# Computed degree of spin polarisation near the Fermi level and maximum atomic spin moment for a set of crystals of four elements

The following table contains calculated values of degree of spin polarisation near the Fermi level and maximum atomic spin moment for 11 crystals of four elements. The calculations were carried out in CP2K 2026.2 with LDA. Before these calculations, the crystal structures had been relaxed with PBEsol. No calculation is needed for the mean atomic mass, since it follows from the formula of each crystal.

| crystal | degree of spin polarisation (%) | max. spin moment of an atom (μB) | mean atomic mass (u) |
|---|---|---|---|
| Cs2MnAgF6 (Fm-3m) | 100.0 | 3.9 | 54.3 |
| Na5NiSN2 (P4/mmm) | 98.2 | 0.4 | 26.0 |
| La2CoP2Se (P-6m2) | 97.6 | 2.2 | 79.6 |
| MnCo3Sn3Pb (R3) | 41.6 | 3.1 | 99.4 |
| MnFeSeS (R3m) | 41.4 | 3.8 | 55.5 |
| MnFeCoNi (Pmm2) | 32.3 | 2.3 | 57.1 |
| MnCu2SnS4 (I-42m) | 27.8 | 4.4 | 53.6 |
| MnNiSbI (P3m1) | 22.5 | 3.9 | 90.6 |
| TiAl4Ag2Mo (P4/mmm) | 10.7 | 1.1 | 58.4 |
| ZrCoNiSi2 (I-4m2) | 9.5 | 0.3 | 53.0 |
| MnFe2NiB2 (Fmm2) | 7.8 | 2.3 | 41.2 |

In this table, maximum atomic spin moment and degree of spin polarisation near the Fermi level are not related in any clear way. For Cs2MnAgF6, the degree of spin polarisation near the Fermi level is highest in the table, at 100.0 %. For MnFe2NiB2, it is lowest, at 7.8 %. These results do not indicate whether each crystal can be made. Some of the crystals have so far been described only on paper.